Results for crystals of space group P3m1 that contain nitrogen: minimum direct gaps

Calculated minimum direct gaps for 20 crystals of space group P3m1 that contain nitrogen are tabulated here. Method: PBE, program: Quantum ESPRESSO. Unlike the other columns, the mean atomic mass needs no calculation: the formula fixes it.

\begin{tabular}{lrr}
\hline
crystal & minimum direct gap (eV) & mean atomic mass (u) \\
\hline
ScAl3Ga2N6 & 2.735 & 29.1 \\
AlGaB2N4 & 3.701 & 21.8 \\
LaScGaN3 & 1.021 & 49.3 \\
Al2GaIn3N6 & 0.353 & 46.0 \\
Al4InBN6 & 1.354 & 26.5 \\
Al2Ga3In3N8 & 0.455 & 45.0 \\
Al3BN4 & 4.180 & 18.5 \\
Sc2Al3BN6 & 2.244 & 22.1 \\
Y3GaN4 & 1.286 & 49.1 \\
Y2AsN & 1.378 & 66.7 \\
Ga3AlN4 & 2.157 & 36.5 \\
AlB3N4 & 4.979 & 14.4 \\
B3AsPN & 0.213 & 25.4 \\
Al3Ga2InN6 & 1.090 & 34.9 \\
Y2AlGaN4 & 1.556 & 41.3 \\
YAl5N6 & 2.657 & 25.7 \\
YGa5N6 & 1.543 & 43.5 \\
Ga2InN3 & 0.411 & 49.4 \\
Y3Sc2GaN6 & 1.038 & 42.5 \\
YAl2BN4 & 2.110 & 26.2 \\
\hline
\end{tabular}

AlB3N4 has the largest minimum direct gap (4.979 eV), B3AsPN the smallest (0.213 eV). Where the mean atomic mass is higher, the minimum direct gap is smaller in most cases. The comparison between Y2AsN and B3AsPN breaks the pattern. The mean atomic mass is 66.7 u for Y2AsN and 25.4 u for B3AsPN, but the minimum direct gap of Y2AsN, 1.378 eV, is larger than the 0.213 eV found for B3AsPN.